# Computed maximum atomic spin moment and volume per atom of crystals of four elements

The table below lists the maximum atomic spin moment and volume per atom of 10 crystals of four elements. All values were calculated with PBE in the unnamed plane-wave code. With PBE, volumes tend to come out slightly too large. Densities accordingly come out slightly too low. Such calculations cannot establish that all of these crystals can be made. Some of them have only been described on paper.

| crystal | structure | max. spin moment of an atom (μB) | volume per atom (Å³) |
|---|---|---|---|
| Mn2Rh2SbAs3 | Pm | 1.63 | 15.90 |
| KLaV2O6 | P4/mmm | 0.71 | 11.57 |
| Fe3CoNiPt | Amm2 | 2.81 | 12.27 |
| NaLaNi2O4 | Amm2 | 0.40 | 13.45 |
| CdNi3Ge4O8 | Pm | 1.49 | 14.29 |
| In2CoAu6Pd | P3m1 | 1.84 | 20.03 |
| Mn2GaTlCo4 | R-3m | 2.80 | 12.80 |
| ZrMn2WO8 | Amm2 | 3.00 | 13.86 |
| CuAuPtRu | Pmm2 | 0.49 | 14.99 |
| Mn3Ni3AsP2 | P-6 | 2.42 | 11.93 |

The maximum atomic spin moment and the volume per atom show no clear relation in this table. At 3.00 μB, the maximum atomic spin moment of ZrMn2WO8 is the largest in the table. At the other end stands NaLaNi2O4, with 0.40 μB. A mean maximum atomic spin moment of 2.46 μB holds for the 4 crystals that contain manganese. The rest have a mean of 1.29 μB.